The minimum optical phonon frequency, refractive index, density and mean nearest-neighbour distance of crystals of three elements from calculations

In this section we compare 6 crystals of three elements. With r2SCAN in the unnamed code, we calculate their minimum optical phonon frequency, refractive index, density and mean nearest-neighbour distance, which the table lists.

| crystal | min. optical phonon at Γ (cm⁻¹) | long-wavelength refractive index | density (g/cm³) | mean nearest-neighbour distance (Å) |
|---|---|---|---|---|
| HfSi4C5 (I-4) | 208 | 2.9 | 5.14 | 1.915 |
| SiPb2O4 (I4/mmm) | −90 | 2.4 | 9.22 | 2.025 |
| LaAgO2 (P6_3/mmc) | 24 | 2.1 | 5.95 | 2.138 |
| SrHfO3 (R-3c) | −32 | 2.0 | 7.61 | 2.170 |
| GaI3O9 (P6_3) | 70 | 2.0 | 5.15 | 1.827 |
| HfSi3O8 (C222) | 116 | 1.8 | 5.50 | 1.798 |

As a rule, the table shows a lower density for crystals whose minimum optical phonon frequency is higher. Compared with GaI3O9, HfSi3O8 goes against the trend. It has a higher minimum optical phonon frequency, 116 cm⁻¹ instead of 70 cm⁻¹, and still its density of 5.50 g/cm³ is higher than the 5.15 g/cm³ of GaI3O9. The highest density we find is that of SiPb2O4, 9.22 g/cm³, and the lowest density is that of HfSi4C5, 5.14 g/cm³. A minus sign in front of a phonon frequency in this table marks an imaginary frequency, and this means the structure is not stable in this form.